Table of band gap, ionisation energy and electron affinity for films with (010) faces

The table below lists 9 films with (010) faces. For each crystal it gives the band gap, ionisation energy and electron affinity. All values were calculated with optB86b-vdW in VASP. Keep in mind how the structures were prepared. They were relaxed earlier with PBEsol.

\begin{tabular}{lrrrrr}
\hline
crystal & crystal structure & film & band gap (eV) & ionisation energy (eV) & electron affinity (eV) \\
\hline
SiGe3(010) & Imm2 & 13.1 Å, H-capped & 0.3 & 4.4 & 4.11 \\
Mg2SnS3(010) & Immm & 8.2 Å & 1.1 & 4.5 & 3.47 \\
Ge2TeS(010) & Cm & 11.9 Å & 0.7 & 4.9 & 4.21 \\
Mg2SeS(010) & Pmmn & 5.3 Å & 2.4 & 5.4 & 2.99 \\
BaCSNCl(010) & P2\_1/m & 6.9 Å & 3.7 & 5.5 & 1.87 \\
MgZnO2(010) & Pmc2\_1 & 5.6 Å & 2.0 & 5.6 & 3.53 \\
Ga3InN4(010) & Cm & 6.5 Å & 1.2 & 5.8 & 4.61 \\
CsPbBr3(010) & Pnma & 9.1 Å & 3.2 & 6.0 & 2.83 \\
CsHClF(010) & Ima2 & 10.3 Å & 4.8 & 6.7 & 1.90 \\
\hline
\end{tabular}

There is a tendency in the table. Crystals with a larger electron affinity generally show a smaller band gap. It holds for most crystals, but not necessarily for all. Be careful with this trend. For Ga3InN4(010), the electron affinity is 4.61 eV and the band gap is 1.2 eV. For SiGe3(010), the electron affinity is 4.11 eV and the band gap is 0.3 eV. Here the larger electron affinity comes with a band gap that is larger. Let us start with the electron affinity. Ga3InN4(010) has the largest electron affinity in the table, at 4.61 eV. BaCSNCl(010) has the smallest, at 1.87 eV.